### The net spin moment per atom and band gap on the k-point mesh of crystals that contain manganese

For 14 crystals that contain manganese, the net spin moment per atom and band gap on the k-point mesh were calculated with r2SCAN, using VASP, and are collected in the table below. The crystal structures were relaxed beforehand with PBE+U. A gap below 0.1 eV counts as zero. Of the listed quantities, the mean atomic mass is the one that does not depend on the calculations, since the formula determines it.

```
crystal                net moment per atom (μB)  gap on the k-point mesh (eV)  mean atomic mass (u)
LiMnBO3 (P-6)                              0.28                          2.48                 20.11
KMnSi2O6 (C2/c)                            0.40                          0.00                 24.62
Li3Mn6O13 (C2/m)                           0.86                          0.00                 25.38
K3MnSi2O7 (P-1)                            0.31                          1.00                 26.18
MnFeSiO4 (P2_12_12_1)                      0.00                          1.01                 28.98
Mn2BeGeO4 (C222_1)                         0.00                          1.82                 31.94
SrV2MnO7 (P2_1)                            0.46                          0.28                 32.40
SrMn3Ni4O12 (Im-3)                         0.75                          0.00                 33.96
YMn4Cu3O12 (Im-3)                          0.80                          0.00                 34.56
MnCu2GeO4 (Pc)                             0.00                          0.80                 39.83
MnSbO2F2 (C2/c)                            0.67                          0.84                 41.12
Na3MnPtO4 (Cmcm)                           0.00                          1.55                 42.55
CsMnCoF5 (Imma)                            0.25                          0.79                 42.72
MnPt2O4 (spinel)                           0.43                          0.00                 72.73
```

There is a general trend in the table. When the band gap on the k-point mesh is larger, the net spin moment per atom is in most cases smaller. The trend does not hold for LiMnBO3 and MnCu2GeO4. Although LiMnBO3 has the larger band gap on the k-point mesh, 2.48 eV compared with 0.80 eV, its net spin moment per atom of 0.28 μB is larger than that of MnCu2GeO4, 0.00 μB. Another case is MnSbO2F2 against KMnSi2O6. With 0.84 eV, MnSbO2F2 has a larger band gap on the k-point mesh than KMnSi2O6, which has 0.00 eV. Even so, the net spin moment per atom of MnSbO2F2, 0.67 μB, is larger than that of KMnSi2O6, 0.40 μB.